# The shear modulus and bulk modulus of elemental crystals

The table below lists the shear modulus and bulk modulus of 10 elemental crystals, all calculated at the AM05 level with Quantum ESPRESSO.

```
crystal      shear modulus (GPa)  bulk modulus (GPa)
Ir (fcc)                   247.7               392.5
Mn (fcc)                   143.9               314.2
Rh (fcc)                   178.9               299.1
Mo (bcc)                   129.8               282.6
Ni (fcc)                   115.3               234.9
Pd (fcc)                    56.5               204.7
Cu (fcc)                    64.0               176.0
Hf (fcc)                    48.6               108.4
Al (fcc)                    38.1                86.0
Te (P3_121)                 22.9                32.4
```

On the whole, crystals with a higher shear modulus also have a higher bulk modulus, though the tendency is not without exceptions. The tendency does not hold for Rh and Mn. Although the shear modulus of Rh is higher (178.9 GPa as against 143.9 GPa), its bulk modulus of 299.1 GPa is lower than the 314.2 GPa of Mn. The bulk modulus ranges from 32.4 GPa for Te to 392.5 GPa for Ir.